Computed formation energy, mean nearest-neighbour distance and density for crystals that contain magnesium

Using MACE 0.3.16, the formation energy, mean nearest-neighbour distance and density were calculated at the MACE-MPA-0 level for 12 crystals that contain magnesium, and the values are summarised in the following table. Mean atomic masses were computed from the chemical formulae and do not depend on the calculations.

| crystal | structure | formation energy (eV/atom) | mean nearest-neighbour distance (Å) | mean atomic mass (u) | density (g/cm³) |
|---|---|---|---|---|---|
| MgCdHg4O6 | P3m1 | -0.83 | 2.1816 | 86.26 | 8.289 |
| Lu2MgTiO6 | P4/mmm | -3.01 | 2.0262 | 51.81 | 7.650 |
| MgZnPb6Se8 | P2/m | -0.60 | 2.9742 | 122.79 | 7.442 |
| MgIn3 | Cu3Au type | -0.04 | 3.2880 | 92.19 | 6.091 |
| Mg2Cd3O5 | R3m | -1.74 | 2.0964 | 46.58 | 5.139 |
| Mg2Pb4SeS5 | P3m1 | -0.68 | 2.6677 | 93.06 | 4.814 |
| Mg3Zn2O5 | I4/mmm | -2.27 | 2.1256 | 28.37 | 4.762 |
| Mg4CdO5 | Immm | -2.44 | 2.1198 | 28.96 | 4.566 |
| Mg2HgSe2S | Imm2 | -0.91 | 2.5654 | 73.20 | 4.477 |
| Mg2Cu3O5 | R3m | -1.41 | 1.9714 | 31.92 | 4.441 |
| MgSiN2 | I-42d | -1.20 | 1.8499 | 20.10 | 3.085 |
| CaMgAsI | Pmm2 | -0.95 | 2.7334 | 66.55 | 3.022 |

At -0.04 eV/atom, the formation energy of MgIn3 is the highest in the set. The lowest value, -3.01 eV/atom, belongs to Lu2MgTiO6. Crystals with a higher mean atomic mass generally have a higher formation energy as well.

Lu2MgTiO6 and MgSiN2 depart from this pattern: with 51.81 u against 20.10 u, Lu2MgTiO6 has the higher mean atomic mass, yet its formation energy of -3.01 eV/atom is lower than the -1.20 eV/atom found for MgSiN2. Separating the table into the 6 crystals that contain oxygen and the others gives mean formation energies of -1.95 eV/atom and -0.73 eV/atom respectively.